**Minimum direct gap, density and mean nearest-neighbour distance of crystals that contain tungsten**

This table covers minimum direct gap, density and mean nearest-neighbour distance for 9 crystals that contain tungsten. The numbers come from calculations. They were run in VASP 6.6.1 with r2SCAN+D3(BJ).

```
crystal   structure  minimum direct gap (eV)  density (g/cm³)  mean nearest-neighbour distance (Å)
W2SeS3           Cm                      1.7            8.062                                2.424
W4TeSe6S         Cm                      1.4            9.090                                2.515
W2SeS3        P-6m2                      1.1            8.086                                2.427
W5Se4S6          Cm                      1.5            8.310                                2.435
Cu2WS4        I-42m                      2.0            4.984                                2.251
WMo3S8         Imm2                      1.7            5.633                                2.400
W2SeS3         Imm2                      1.4            8.066                                2.425
WSeS          P-6m2                      1.0            8.500                                2.469
W2SeS3         P2/m                      1.6            8.070                                2.423
```

Among these crystals, W4TeSe6S has the highest density. Cu2WS4 has the lowest one. The mean nearest-neighbour distance tends to follow the density. Crystals whose density is higher mostly have a mean nearest-neighbour distance that is larger. W2SeS3 (P2/m) and W2SeS3 (Cm) break this trend. W2SeS3 (P2/m) has the higher density of the two, 8.070 g/cm³ against 8.062 g/cm³. Yet its mean nearest-neighbour distance is smaller: 2.423 Å against 2.424 Å.